The table lists the mean nearest-neighbour distance and work function of 7 films with (100) faces that contain germanium. All values were calculated with PBE in GPAW 26.7.0.

```
crystal            crystal structure                     film  mean nearest-neighbour distance (Å)  work function (eV)
Al6GaGe(100)                       –  13 Å, Ge at the surface                                2.800                 4.3
LaPd2Ge2(100)                 I4/mmm                    4.4 Å                                2.583                 4.0
Mn3Cr2Al5Ge5(100)                  –  10 Å, Cr at the surface                                2.517                 4.4
Pd2SiGe(100)                    Pmma                    4.9 Å                                2.494                 4.7
CoGe(100)                       C2/m                   17.4 Å                                2.382                 4.5
NiGe(100)                       Pnma                    8.1 Å                                2.377                 4.6
CoNiSiGe(100)                   P2_1                    9.1 Å                                2.342                 4.5
```

Pd2SiGe(100) has the largest work function in the table, 4.7 eV. The smallest work function belongs to LaPd2Ge2(100), at 4.0 eV. In most pairs of crystals, the one with the larger work function has the smaller mean nearest-neighbour distance. Pd2SiGe(100) and CoNiSiGe(100) go against this. Although Pd2SiGe(100) has the larger work function of the two (4.7 eV and 4.5 eV), its mean nearest-neighbour distance of 2.494 Å is larger than the 2.342 Å of CoNiSiGe(100).